# The volumes per atom of crystals of space group Imm2

Calculations with revPBE in GPAW have given us the volumes per atom of 8 crystals of space group Imm2, which are set out in the table below. The mean atomic mass comes straight from the formula. It is not an output of the calculations.

| crystal | mean atomic mass (u) | volume per atom (Å³) |
|---|---|---|
| In3SbAsP | 95.4 | 31.13 |
| Al2GaSb2As | 73.7 | 28.42 |
| Ga3SbAsP | 72.8 | 25.41 |
| Al3SbAsP | 51.4 | 25.02 |
| Al2GaAsP2 | 43.4 | 22.24 |
| Si3Ge | 39.2 | 21.55 |
| YAlGaN3 | 37.9 | 11.33 |
| AlGaInN3 | 42.3 | 10.64 |

In this set, In3SbAsP has the largest volume per atom: 31.13 Å³. AlGaInN3 lies at the other end, with 10.64 Å³. The mean atomic mass and the volume per atom tend to rise together in this table. A crystal with a higher mean atomic mass will most often have a larger volume per atom. A few may break the pattern. The trend does not hold for every pair. Compare AlGaInN3 with Si3Ge. The mean atomic mass of AlGaInN3 is 42.3 u, that of Si3Ge is 39.2 u. But the volume per atom of AlGaInN3 is smaller, at 10.64 Å³ against 21.55 Å³. Look at the 5 crystals that contain arsenic. On average their volume per atom is 26.44 Å³. For all the others it is 14.51 Å³. In the series Al3SbAsP 25.02 Å³, Ga3SbAsP 25.41 Å³, In3SbAsP 31.13 Å³, one element moves down its group. With each step the volume per atom gets larger.